We use VASP 6.6.1 to calculate, with r2SCAN+rVV10, the minimum direct gap and electron affinity of 9 films with (11-20) faces. The table collects the results. All structures here are relaxed beforehand with PBE.

| crystal | crystal structure | film | minimum direct gap (eV) | electron affinity (eV) |
|---|---|---|---|---|
| CsBiF6(11-20) | R-3 | 4.1 Å | 3.7 | 6.22 |
| GaAlSb2(11-20) | P3m1 | 6.6 Å | 1.1 | 4.58 |
| Bi(11-20) | R-3m | 6.9 Å | 0.5 | 4.35 |
| ZnAlInS4(11-20) | R3m | 9.9 Å | 1.7 | 4.31 |
| Cd2SeS(11-20) | R3m | 8.6 Å | 1.9 | 4.28 |
| GaInSb2(11-20) | P3m1 | 9.1 Å | 1.2 | 3.88 |
| Zr2Rh2BiSb(11-20) | R3m | 9.0 Å | 0.3 | 3.84 |
| GaAlN2(11-20) | P3m1 | 6.3 Å | 2.5 | 3.56 |
| SiGe5(11-20) | P3m1 | 8.1 Å, H-capped | 1.5 | 3.37 |

The minimum direct gap is largest for CsBiF6(11-20) and smallest for Zr2Rh2BiSb(11-20): 3.7 eV against 0.3 eV. Across the table, the minimum direct gap and the electron affinity vary without a clear pattern between them. If we take the 3 crystals that contain antimony, their minimum direct gap averages 0.9 eV. The rest average 2.0 eV.